Let us work through a set of 12 films with (110) faces. Their mean nearest-neighbour distance and surface energy were calculated with UPET at the PET-MAD-S 1.6 level and are listed below.

```
crystal,crystal structure,film,mean nearest-neighbour distance (Å),surface energy (J/m²)
K3Sb(110),Fm-3m,5.9 Å,3.54,0.251
CdTe(110),zinc blende,13.8 Å,2.80,0.286
AgSe(110),zinc blende,8.3 Å,2.51,0.338
Sn(110),I4/mmm,15.1 Å,3.17,0.353
GaCuSe2(110),I-42d,4.0 Å,2.33,0.374
AuSn3(110),P4/mmm,6.3 Å,2.77,0.452
MgIn(110),P4/mmm,13.7 Å,3.14,0.615
Th3LaZn2(110),Fmm2,9.7 Å,2.98,1.141
NbAs2(110),C2/m,9.3 Å,2.59,1.429
HfSiO4(110),I4_1/amd,4.7 Å,1.72,1.540
Hf5C2N3(110),I4/mmm,4.5 Å,2.22,1.784
AlRe2B2(110),Cmmm,11.7 Å,2.08,2.888
```

The largest mean nearest-neighbour distance in the table belongs to K3Sb(110) (3.54 Å). The smallest belongs to HfSiO4(110) (1.72 Å). As a rule, a higher surface energy tends to come with a smaller mean nearest-neighbour distance in this table, though not in every case.

A departure from this is found for MgIn(110) and AgSe(110). Although the surface energy of MgIn(110) is higher (0.615 J/m² versus 0.338 J/m²), its mean nearest-neighbour distance is larger (3.14 Å versus 2.51 Å). A further exception is found with Th3LaZn2(110) and GaCuSe2(110). Of the two, Th3LaZn2(110) has the higher surface energy, 1.141 J/m² compared with 0.374 J/m² for GaCuSe2(110), but its mean nearest-neighbour distance is larger, at 2.98 Å against 2.33 Å.